Below are 14 crystals of space group P-3m1 that contain carbon, each with its elastic constant C44, elastic constant C11 and formation energy as calculated with SevenNet-l3i5 in SevenNet 0.13.0.

| crystal | C44 (GPa) | C11 (GPa) | formation energy (eV/atom) |
|---|---|---|---|
| TaMoC2 | 122 | 383 | -0.0178 |
| TaMo2C2N | 0 | 376 | -0.1930 |
| CaAl2C2 | 75 | 270 | -0.2833 |
| Ta3Mo3Si2C4 | 103 | 292 | -0.3175 |
| HfNbC2 | 98 | 457 | -0.3663 |
| Hf3V3Al6C10 | 132 | 360 | -0.4435 |
| Zr3Mo3Si2C4 | 122 | 309 | -0.4772 |
| Hf3Mo3Si2C4 | 121 | 322 | -0.5092 |
| Hf3Ta3Al6C10 | 116 | 375 | -0.5126 |
| HfV2C3 | 189 | 508 | -0.6066 |
| Hf2VC3 | 186 | 476 | -0.7712 |
| Hf2TiC3 | 189 | 477 | -0.9434 |
| ZrHf2C2N | 145 | 423 | -1.2833 |
| HfTi2CN2 | 155 | 413 | -1.5016 |

Crystals with a higher formation energy mostly have a lower elastic constant C44. Compare TaMoC2 and HfNbC2. The formation energy of TaMoC2 is higher, -0.0178 eV/atom against -0.3663 eV/atom, but its elastic constant C44 is higher: 122 GPa against 98 GPa. Averaged over the 3 crystals that contain nitrogen, the formation energy is -0.9926 eV/atom. Over the remaining ones it is -0.4771 eV/atom.